**Density of states near the Fermi level and mean nearest-neighbour distance of films that contain aluminium**

In this section I turn to 11 films that contain aluminium. Their density of states near the Fermi level and mean nearest-neighbour distance, as listed below, come from calculations with PBEsol that I carried out in the unnamed code.

| crystal | crystal structure | film | DOS within 0.2 eV of the Fermi level (states/eV per atom) | mean nearest-neighbour distance (Å) |
|---|---|---|---|---|
| Al3Ag(11-20) | P-6m2 | 10.1 Å | 0.4 | 2.728 |
| V2AlC(10-10) | P6_3/mmc | 12.5 Å | 0.7 | 2.155 |
| Al3NiRu(110) | I4mm | 4.3 Å | 0.6 | 2.449 |
| TiTaAl4(010) | Amm2 | 9.7 Å | 0.5 | 2.723 |
| AlNi(110) | CsCl type | 8.1 Å | 0.5 | 2.429 |
| TiAl2W3C2(11-20) | P3m1 | 6.0 Å | 0.7 | 2.197 |
| AlFeCo(010) | – | 8 Å, Al at the surface | 0.8 | 2.359 |
| Zr3AlIn2(110) | P4/mmm | 8.7 Å | 1.0 | 2.985 |
| TaAlSi(001) | – | 8 Å, Al at the surface | 0.3 | 2.667 |
| Y2AlRe2Sb(010) | Amm2 | 4.2 Å | 0.8 | 2.668 |
| Zn2Al7(10-10) | P-31m | 12.7 Å | 0.5 | 2.743 |

I have looked for a pattern linking density of states near the Fermi level and mean nearest-neighbour distance in these data and found none that is clear. Of the crystals in the table, Zr3AlIn2(110) has the largest mean nearest-neighbour distance, 2.985 Å, and V2AlC(10-10) the smallest, 2.155 Å.